# Fermi velocity and lattice parameter a of crystals of space group P3m1 that contain bromine

I calculated the Fermi velocity and lattice parameter a of 8 crystals of space group P3m1 that contain bromine with PBE+D3(BJ), using GPAW, and collected the results in the table below.

| crystal | mean Fermi velocity (×10⁵ m/s) | a (Å) |
|---|---|---|
| SnBiBr | 3.747 | 4.4949 |
| SnSbBr | 3.964 | 4.3338 |
| Be2BiBr | 3.045 | 4.0507 |
| NbAsBr | 3.627 | 3.4294 |
| NbPBr | 2.931 | 3.3950 |
| VPBr | 1.593 | 3.3592 |
| NbBiBr | 3.855 | 3.2999 |
| TaSbBr | 5.032 | 3.2191 |

I could not find a clear link between the Fermi velocity and the lattice parameter a in these data. Of the crystals in the table, 3 contain niobium. Their mean lattice parameter a is 3.3748 Å, while the others average 3.8915 Å. Of all the crystals here, SnBiBr has the largest lattice parameter a (4.4949 Å) and TaSbBr the smallest lattice parameter a (3.2191 Å).